For 6 elemental crystals, the volume per atom and density were calculated with r2SCAN, using VASP, and are summarised in the table.

```
crystal       volume per atom (Å³)  density (g/cm³)
K (P6_3/mmc)                 76.41             0.85
Tl (C2/c)                    30.12            11.27
Ga (P2_1/m)                  18.19             6.37
Au (I4/mmm)                  17.66            18.52
F (hcp)                       9.49             3.32
N (Pm-3m)                     6.32             3.68
```

Of the crystals listed, Au has the highest density, at 18.52 g/cm³, and K the lowest, at 0.85 g/cm³. A clear connection between the density and the volume per atom is not apparent in these data. Density is obtained as the mean atomic mass divided by the volume per atom. With mass in u and volume in Å³, the result is multiplied by 1.6605 to give g/cm³.